Calculated density, formation energy and volume per atom of crystals of space group P-3m1 that contain carbon

We calculated the density, formation energy and volume per atom of 12 crystals of space group P-3m1 that contain carbon with PBE as implemented in Quantum ESPRESSO 7.5, and the table that follows reports the values obtained. The mean atomic mass listed for each crystal follows from its formula alone and does not come from the calculations.

| crystal | density (g/cm³) | formation energy (eV/atom) | mean atomic mass (u) | volume per atom (Å³) |
|---|---|---|---|---|
| Zr6CN5 | 7.1 | -1.6383 | 52.45 | 12.284 |
| ZrTa5C6 | 12.9 | -0.7172 | 89.00 | 11.472 |
| Rb4AuRhC4 | 4.1 | 0.0746 | 68.98 | 27.758 |
| Hf2CO | 12.9 | -1.6831 | 96.25 | 12.347 |
| Hf6CN5 | 13.4 | -1.6272 | 96.08 | 11.872 |
| Cs2PdC2 | 4.3 | -0.0238 | 79.25 | 30.288 |
| Zr4Al2CN | 5.4 | -0.9164 | 55.61 | 16.947 |
| Rb4AuIrC4 | 4.7 | 0.0880 | 77.91 | 27.676 |
| Ti4W2CN | 9.1 | -0.6022 | 73.15 | 13.387 |
| HfVAlC | 7.7 | -0.5533 | 67.11 | 14.452 |
| Ti6CN5 | 5.3 | -1.6126 | 30.77 | 9.675 |
| Hf2PC | 10.9 | -0.9307 | 99.99 | 15.275 |

Of all the crystals listed, Cs2PdC2 shows the largest volume per atom (30.288 Å³) and Ti6CN5 the smallest (9.675 Å³). On the whole, the volume per atom is larger where the formation energy is higher, even if not every pair of crystals follows this pattern. One pair that departs from this trend is ZrTa5C6 and Hf2CO. Although the formation energy of ZrTa5C6 is higher (-0.7172 eV/atom compared with -1.6831 eV/atom), its volume per atom of 11.472 Å³ is smaller than the 12.347 Å³ found for Hf2CO.